# Crystals that contain indium, density, maximum zone-centre phonon frequency without LO shift and volume per atom

The numbers in this table are calculated, not measured: density, maximum zone-centre phonon frequency without LO shift and volume per atom for 19 crystals that contain indium, from WC runs in SIESTA.

```
crystal       structure  density (g/cm³)  max. phonon at Γ, no LO shift (cm⁻¹)  volume per atom (Å³)
InAuSn2           P-3m1              8.8                                 140.2                26.023
LaInCu2         Heusler              8.2                                 169.8                19.286
In3Sn              C2/m              7.3                                 112.5                26.357
InAgO2             R-3m              7.1                                 598.4                14.920
BaInBi         P6_3/mmc              7.0                                 117.6                36.667
InTe               Pnnm              6.8                                 171.4                29.479
InN         zinc blende              6.7                                 445.1                15.890
InTlS2         P6_3/mmc              6.7                                 283.0                23.662
GaInCu2O4         P-3m1              6.2                                 728.5                12.475
AlInCu2O4         P-3m1              5.8                                 749.4                11.931
GaInSb2            P3m1              5.5                                 208.2                32.143
GaIn2SbAs2         Imm2              5.5                                 248.8                28.847
In2SbP            P-4m2              5.2                                 279.2                30.302
In2AsP            P-4m2              5.1                                 299.4                27.265
In2AsP              R3m              5.1                                 303.2                27.328
LiInSnSb2         P-4m2              4.9                                 254.0                32.818
InP         zinc blende              4.7                                 300.1                25.887
GaInP2              R3m              4.4                                 352.0                23.128
InBP2               R3m              4.3                                 720.8                18.249
```

Roughly speaking, volume per atom runs against maximum zone-centre phonon frequency without LO shift: a higher maximum zone-centre phonon frequency without LO shift mostly goes with a smaller volume per atom. Not every pair follows it. For In2AsP (R3m) the maximum zone-centre phonon frequency without LO shift is 303.2 cm⁻¹ and for LaInCu2 it is 169.8 cm⁻¹, but the volume per atom of In2AsP (R3m) (27.328 Å³) is larger than that of LaInCu2 (19.286 Å³).

Among the crystals, 3 contain oxygen. Their mean maximum zone-centre phonon frequency without LO shift is 692.1 cm⁻¹, against 275.3 cm⁻¹ for the remaining ones. The maximum zone-centre phonon frequency without LO shift of LaInCu2 (169.8 cm⁻¹) is almost that of InTe (171.4 cm⁻¹), while the volume per atom is 19.286 Å³ for LaInCu2 and 29.479 Å³ for InTe. The maximum zone-centre phonon frequency without LO shift runs from 112.5 cm⁻¹ for In3Sn up to 749.4 cm⁻¹ for AlInCu2O4.

One caveat: calculations of this type can't tell whether all of these crystals can be made, and some are only on paper.